Using the unnamed code, we computed the change in volume per atom and distance to the site's neighbours of 11 point defects in crystals that contain sulfur at the HSE06+D3(BJ) level. The results are listed in the table.

```
crystal	crystal structure	defect	change in volume (%)	mean distance to neighbours (Å)
GeS2	P4_2/nmc	Te-doped, cell of 24 atoms	3.1	2.5230
HfS3	P2_1/m	Te-doped, cell of 32 atoms	2.3	2.8080
NbS3	P-1	25% Zr	1.8	2.5918
Hf2TaSnS8	P3m1	La-doped, cell of 48 atoms	1.4	2.7233
Zn2In2S5	R3m	Cd-doped, cell of 36 atoms	1.1	2.4902
HfS2	CdI2 type	Se-doped, cell of 27 atoms	0.8	2.6472
SnS2	P6_3mc	Te-doped, cell of 54 atoms	0.4	2.6273
SiS2	P2_1/c	Ga-doped, cell of 36 atoms	0.2	2.2726
Bi3Te2S	P-3m1	Sb-doped, cell of 36 atoms	-0.4	3.0501
Hf2PtS6	P-3m1	As-doped, cell of 36 atoms	-0.7	2.6422
S	P3_221	Co-doped, cell of 27 atoms	-2.0	2.2385
```

The distance to the site's neighbours and the change in volume per atom vary largely independently of one another in the present data.